# Calculated band gaps for crystals that contain scandium

In this example, ABINIT and PBE+D2 were used to calculate the band gaps for 7 crystals that contain scandium, and the results are collected in the table below. Before these calculations, the crystal structures had been relaxed with PBE. Unlike the other columns, the mean atomic mass comes from the formula alone, not from the calculations.

```
crystal,structure,mean atomic mass (u),band gap (eV)
ScIn3N4,P-43m,55.7,1.1
ScInN2,P-4m2,46.9,1.2
ScGaN2,P3m1,35.7,2.1
MgSc2SiO6,P-6m2,23.8,2.1
Sc3InN4,P-43m,38.2,2.2
ScN,zinc blende,29.5,2.4
ScAl3O6,R3,22.2,5.1
```

As a general pattern, the mean atomic mass tends to be lower where the band gap is larger. Some crystals may not follow it. Not every pair follows it. Compare Sc3InN4 and MgSc2SiO6: the band gap of Sc3InN4 is 2.2 eV, that of MgSc2SiO6 is 2.1 eV, but for the mean atomic mass we find 38.2 u for Sc3InN4 and 23.8 u for MgSc2SiO6, so the mean atomic mass of Sc3InN4 is higher. Here is another way to group the data. Taking only the 3 crystals that contain indium, the mean band gap is 1.5 eV. All the others give 2.9 eV.